**Calculated density and mean nearest-neighbour distance for crystals that contain potassium**

Listed are 9 crystals that contain potassium with their density and mean nearest-neighbour distance, as calculated with PET-OMAD-S in UPET.

| crystal | structure | density (g/cm³) | mean nearest-neighbour distance (Å) |
|---|---|---|---|
| K2TaNbO6 | P4/mmm | 5.87 | 2.16 |
| KTaS3 | cubic perovskite | 4.73 | 2.60 |
| K3Cu3P2 | R-3m | 3.42 | 2.65 |
| K7NaO4 | P-43m | 2.45 | 2.68 |
| K2Cu2TeSe | P4mm | 4.71 | 2.81 |
| K10N3Cl | P-6m2 | 1.58 | 2.86 |
| CsK3Na4Se4 | P-43m | 2.73 | 3.15 |
| Cs3KI2Cl2 | I4/mmm | 3.37 | 3.48 |
| K3Na | Fm-3m | 0.96 | 4.29 |

The mean nearest-neighbour distance is largest for K3Na, at 4.29 Å, and smallest for K2TaNbO6, at 2.16 Å. In most cases, the mean nearest-neighbour distance decreases as the density increases. Against this tendency, Cs3KI2Cl2 has a higher density than K7NaO4 (3.37 g/cm³ against 2.45 g/cm³) and still a larger mean nearest-neighbour distance (3.48 Å against 2.68 Å).